The gap between filled and empty levels and maximum atomic spin moment given here for 6 point defects in crystals that contain oxygen were calculated, with AM05 as the method and ABINIT as the code. The crystal structures were relaxed beforehand with r2SCAN, a different method from the one used for these values.

```
crystal,crystal structure,defect,gap between filled and empty levels (eV),max. spin moment of an atom (μB)
ZrSiGeSnO8,Pm,12.5% N,0.54,0.4
SiO2,P4_12_12,25% Sb,0.33,0.2
Si2N2O,Cmc2_1,"Si vacancy, cell of 29 atoms",0.19,0.8
Li2ZrTeO6,R3,"Nb-doped, cell of 40 atoms",0.00,0.1
Zr3TiO8,P-43m,12.5% N,0.00,0.5
Bi2SeO2,I4/mmm,10% Ru,0.00,0.7
```

We see no clear connection between the gap between filled and empty levels and the maximum atomic spin moment among these crystals. The 3 crystals that contain silicon have a mean gap between filled and empty levels of 0.35 eV, the others one of 0.00 eV.